## Table of minimum direct gaps for crystals with the wurtzite structure

I calculated the minimum direct gaps of 6 crystals with the wurtzite structure with PBEsol, using Quantum ESPRESSO, and collected the results in the table below. I took the crystal structures as relaxed with r2SCAN and did not relax them again. Unlike the other columns, the mean atomic mass needs no calculation beyond the formula.

```
crystal  mean atomic mass (u)  minimum direct gap (eV)
InP                        73                     0.56
GaP                        50                     1.28
AlP                        29                     2.31
BP                         21                     2.69
AlN                        20                     4.14
SiC                        20                     3.86
```

I find the largest minimum direct gap for AlN (4.14 eV) and the smallest minimum direct gap for InP (0.56 eV). Most crystals with a higher mean atomic mass come out with a smaller minimum direct gap.